## Table: maximum zone-centre phonon frequency without LO shift, mean nearest-neighbour distance and minimum optical phonon frequency for crystals of four elements

The table lists maximum zone-centre phonon frequency without LO shift, mean nearest-neighbour distance and minimum optical phonon frequency for 8 crystals of four elements, calculated with PET-MAD-S 1.6+D3(BJ) in UPET 0.3.1.

```
crystal            max. phonon at Γ, no LO shift (cm⁻¹)  mean nearest-neighbour distance (Å)  min. optical phonon at Γ (cm⁻¹)
Bi2TeSeS (R3m)                                    201.3                                 2.95                               38
In6Sb2As3P (Pmm2)                                 296.9                                 2.66                               34
ZrHf2Se4S2 (Cm)                                   297.4                                 2.60                               53
CsNa2CuS2 (P4mm)                                  377.1                                 2.57                              -57
AlGa2InSe4 (P3m1)                                 400.1                                 2.50                               13
YScAlN3 (I4mm)                                    778.5                                 2.05                             -235
LiBiTeO6 (Imma)                                   841.7                                 2.01                             -218
H4CN2O (P2_12_12)                                3602.5                                 1.07                               95
```

Sorting by mean nearest-neighbour distance gives exactly the reverse of the order by maximum zone-centre phonon frequency without LO shift. The largest mean nearest-neighbour distance belongs to Bi2TeSeS (2.95 Å), the smallest to H4CN2O (1.07 Å). The table lists imaginary frequencies as negative numbers. Where one appears, the structure is not stable in this form.